**Table of formation energy, mean nearest-neighbour distance, elastic constant C11 and Poisson's ratio for crystals of space group R-3**

Here we look at 15 crystals of space group R-3. The table shows their formation energy, mean nearest-neighbour distance, elastic constant C11 and Poisson's ratio. We calculated these values with MACE-MPA-0+D3(BJ), using MACE.

```
crystal     formation energy (eV/atom)  mean nearest-neighbour distance (Å)  C11 (GPa)  Poisson's ratio
ScSiSe3                         -1.108                                 2.37        105           0.2204
Sc2AlGaO6                       -3.125                                 1.94        350           0.2686
MgAsSe3                         -0.530                                 2.42         72           0.2717
Mg6TeSeO12                      -2.281                                 1.92        250           0.2745
GeBiTe3                         -0.160                                 2.69         61           0.2817
LaMg2TaO6                       -3.117                                 2.05        272           0.2822
La2AlGaO6                       -3.262                                 2.02        320           0.2869
InGeTe3                         -0.171                                 2.65         64           0.2906
Ca2ScBiO6                       -2.679                                 2.15        252           0.2930
Sc2GaInO6                       -2.730                                 2.05        278           0.2931
GePTe3                           0.091                                 2.61         58           0.3073
La2SnPbO6                       -2.600                                 2.19        180           0.3086
Ce2AlGaO6                       -3.110                                 2.01        304           0.3086
GaInO3                          -1.922                                 1.99        302           0.3183
CaPbO3                          -2.026                                 2.18        208           0.3224
```

- The elastic constant C11 is highest for Sc2AlGaO6. Its value is 350 GPa. The elastic constant C11 is lowest for GePTe3. Its value is 58 GPa.
- There is a tendency in the table. Crystals with a higher elastic constant C11 generally show a lower formation energy. It holds for most crystals, but not necessarily for all.
- Here is one exception. The elastic constant C11 of GaInO3 is 302 GPa, and that of Ca2ScBiO6 is 252 GPa. So GaInO3 has the higher elastic constant C11. But the formation energy of GaInO3 is higher: -1.922 eV/atom, compared with -2.679 eV/atom for Ca2ScBiO6.
- Let us compare averages. The 10 crystals that contain oxygen have a mean elastic constant C11 of 272 GPa. The rest have a mean elastic constant C11 of 72 GPa.